**Crystals that contain indium: lattice thermal conductivity at 300 K, volume per atom and density**

Calculations with r2SCAN, carried out in the unnamed code, provide the lattice thermal conductivity at 300 K, volume per atom and density of the 6 crystals that contain indium listed in the table below.

| crystal | lattice thermal conductivity at 300 K (W/(m K)) | volume per atom (Å³) | density (g/cm³) |
|---|---|---|---|
| AlIn5As3P3 (P3m1) | 24 | 26.13 | 4.87 |
| GaIn3As4 (Pmm2) | 17 | 26.96 | 5.50 |
| Ga3In2Sb5 (I-4m2) | 13 | 31.32 | 5.55 |
| GaInSbP (P3m1) | 9 | 27.40 | 5.11 |
| Ga3In5Sb8 (I-4m2) | 11 | 32.83 | 5.56 |
| GaIn2As3 (I-4m2) | 17 | 26.51 | 5.47 |

The volume per atom ranges from 26.13 Å³ for AlIn5As3P3 to 32.83 Å³ for Ga3In5Sb8. The volume per atom and the density tend to increase together: crystals with a larger volume per atom mostly show a higher density. Compared with GaIn3As4, GaInSbP has the larger volume per atom (27.40 Å³ against 26.96 Å³) and nevertheless the lower density (5.11 g/cm³ against 5.50 g/cm³), contrary to the tendency. The density of a crystal is the mean atomic mass divided by the volume per atom. With the mass in u and the volume in Å³, multiplying this ratio by 1.6605 gives the density in g/cm³. Among the 3 crystals that contain antimony, the volume per atom averages 30.52 Å³, whereas the remaining crystals average 26.53 Å³.